### Elastic constant C13, elastic constant C11 and maximum zone-centre phonon frequency without LO shift of crystals of space group P3m1

Below are calculated values of the elastic constant C13, elastic constant C11 and maximum zone-centre phonon frequency without LO shift for 12 crystals of space group P3m1. The method throughout was PET-OMAD-S, run in UPET 0.3.1.

```json
[
  {"crystal": "AlBiAsP", "C13 (GPa)": 33.68, "C11 (GPa)": 68.63, "max. phonon at Γ, no LO shift (cm⁻¹)": 364},
  {"crystal": "Mg2AsI", "C13 (GPa)": 13.22, "C11 (GPa)": 53.54, "max. phonon at Γ, no LO shift (cm⁻¹)": 329},
  {"crystal": "Ta2V3MoC6", "C13 (GPa)": 212.21, "C11 (GPa)": 517.62, "max. phonon at Γ, no LO shift (cm⁻¹)": 708},
  {"crystal": "YAl3Ga2N6", "C13 (GPa)": 97.90, "C11 (GPa)": 285.73, "max. phonon at Γ, no LO shift (cm⁻¹)": 808},
  {"crystal": "Si2GeSnC2", "C13 (GPa)": 66.80, "C11 (GPa)": 198.34, "max. phonon at Γ, no LO shift (cm⁻¹)": 777},
  {"crystal": "CuAgAuSn", "C13 (GPa)": 77.84, "C11 (GPa)": 91.65, "max. phonon at Γ, no LO shift (cm⁻¹)": 218},
  {"crystal": "ZrSi3Ge3C", "C13 (GPa)": 59.28, "C11 (GPa)": 154.28, "max. phonon at Γ, no LO shift (cm⁻¹)": 703},
  {"crystal": "TaNbGe", "C13 (GPa)": 159.91, "C11 (GPa)": 197.25, "max. phonon at Γ, no LO shift (cm⁻¹)": 256},
  {"crystal": "Ga3Bi2Sb", "C13 (GPa)": 25.08, "C11 (GPa)": 72.16, "max. phonon at Γ, no LO shift (cm⁻¹)": 198},
  {"crystal": "AlInSbN", "C13 (GPa)": 41.70, "C11 (GPa)": 86.64, "max. phonon at Γ, no LO shift (cm⁻¹)": 656},
  {"crystal": "Cd2Hg2SeS3", "C13 (GPa)": 41.28, "C11 (GPa)": 77.07, "max. phonon at Γ, no LO shift (cm⁻¹)": 280},
  {"crystal": "ScAl4GaN6", "C13 (GPa)": 108.17, "C11 (GPa)": 319.99, "max. phonon at Γ, no LO shift (cm⁻¹)": 810}
]
```

On the whole, crystals with a higher elastic constant C11 also have a higher elastic constant C13. The tendency is not without exceptions. YAl3Ga2N6 goes against this: its elastic constant C11 is higher than that of TaNbGe (285.73 GPa against 197.25 GPa), yet its elastic constant C13 is lower (97.90 GPa against 159.91 GPa). Mean elastic constant C11: 290.08 GPa for the 3 crystals that contain carbon, 139.18 GPa for all the others.